Fermi velocity and lattice parameter a in crystals of space group P4mm

For 8 crystals of space group P4mm, the Fermi velocity and lattice parameter a were calculated with r2SCAN using the unnamed code, and the results are collected in the following table.

```
crystal,mean Fermi velocity (×10⁵ m/s),a (Å)
CuIrMo2,2.34,3.20
CuPtMo2,3.03,3.23
TaAlCoCu,3.79,2.82
Ti2CuAg,3.83,3.17
NbCuPtRu,3.90,3.22
VIrRuGe,3.96,2.86
NbPtIrRu,4.36,2.75
PtRhIr2,5.08,2.72
```

In general, the Fermi velocity is lower where the lattice parameter a is larger, with some exceptions. A case that does not fit is that of NbCuPtRu and TaAlCoCu. The lattice parameter a is 3.22 Å for NbCuPtRu and 2.82 Å for TaAlCoCu, and the Fermi velocity is 3.90 ×10⁵ m/s and 3.79 ×10⁵ m/s, so the crystal with the larger lattice parameter a here has the higher Fermi velocity. The mean Fermi velocity is 3.38 ×10⁵ m/s among the 5 crystals that contain copper and 4.47 ×10⁵ m/s among those that do not. The crystals CuIrMo2 and NbCuPtRu have nearly the same lattice parameter a (3.20 Å and 3.22 Å), but clearly different values of Fermi velocity (2.34 ×10⁵ m/s and 3.90 ×10⁵ m/s). The values of Fermi velocity span the interval between CuIrMo2, at 2.34 ×10⁵ m/s, and PtRhIr2, at 5.08 ×10⁵ m/s.